### Computed values of maximum atomic spin moments for crystals of two elements

For 9 crystals of two elements, the maximum atomic spin moments were obtained from LDA calculations carried out with GPAW 26.7.0, and the results are collected in the following table. The atomic positions and cell shapes had been optimized beforehand with r2SCAN+rVV10. The mean atomic mass given in the table is derived from the composition rather than from the calculations.

\begin{tabular}{lrrr}
\hline
crystal & structure & max. spin moment of an atom (μB) & mean atomic mass (u) \\
\hline
ReCl6 & R-3 & 0.24 & 56.99 \\
VSe2 & P6\_3/mmc & 0.68 & 69.63 \\
VTe2 & P6\_3/mmc & 0.81 & 102.05 \\
NiBr2 & R-3m & 1.34 & 72.83 \\
CrCl3 & R-3 & 2.69 & 39.59 \\
MnTe2 & P6\_3mc & 3.01 & 103.38 \\
FeI2 & CdI2 type & 3.25 & 103.21 \\
FeBr2 & CdI2 type & 3.32 & 71.88 \\
FeCl2 & CdI2 type & 3.37 & 42.25 \\
\hline
\end{tabular}

No clear relation between the mean atomic mass and the maximum atomic spin moment appears in this table. Along the series FeCl2 3.37 μB, FeBr2 3.32 μB, FeI2 3.25 μB, which differ only in one element from the same group, the maximum atomic spin moment becomes smaller at each step. For the 3 crystals that contain iron, the maximum atomic spin moment averages 3.31 μB. The other crystals have a mean value of 1.46 μB. Of all the entries, FeCl2 shows the largest maximum atomic spin moment (3.37 μB) and ReCl6 the smallest (0.24 μB).